All values in the table are calculated. They cover the maximum shift of a host atom, maximum atomic spin moment and maximum gap near the Fermi level of 7 zirconium vacancies and come from PBEsol runs in Quantum ESPRESSO.

```
crystal  crystal structure                                      defect  max. shift of a host atom (Å)  max. spin moment of an atom (μB)  max. gap near the Fermi level (eV)
BaZrO3    cubic perovskite                Zr vacancy, cell of 34 atoms                           0.27                             0.391                               3.435
ZrO2              P4_2/nmc                Zr vacancy, cell of 23 atoms                           0.28                             0.616                               3.245
Zr3TiO8              I-42m  Zr vacancy (8-fold site), cell of 23 atoms                           0.35                             0.488                               2.821
Zr3GeO8              I-42m  Zr vacancy (4-fold site), cell of 23 atoms                           0.26                             0.547                               3.728
ZrHfO4               P-4m2                Zr vacancy, cell of 23 atoms                           0.29                             0.606                               3.069
Zr3HfO8              P-42m  Zr vacancy (site 1 of 2), cell of 23 atoms                           0.29                             0.612                               3.068
Zr3N4                I-43d                Zr vacancy, cell of 27 atoms                           0.80                             0.380                               1.694
```

On the whole, the maximum gap near the Fermi level is smaller where the maximum shift of a host atom is larger. The Zr vacancy in Zr3N4 has the largest maximum shift of a host atom in the table (0.80 Å), and the Zr vacancy in Zr3GeO8 the smallest maximum shift of a host atom (0.26 Å).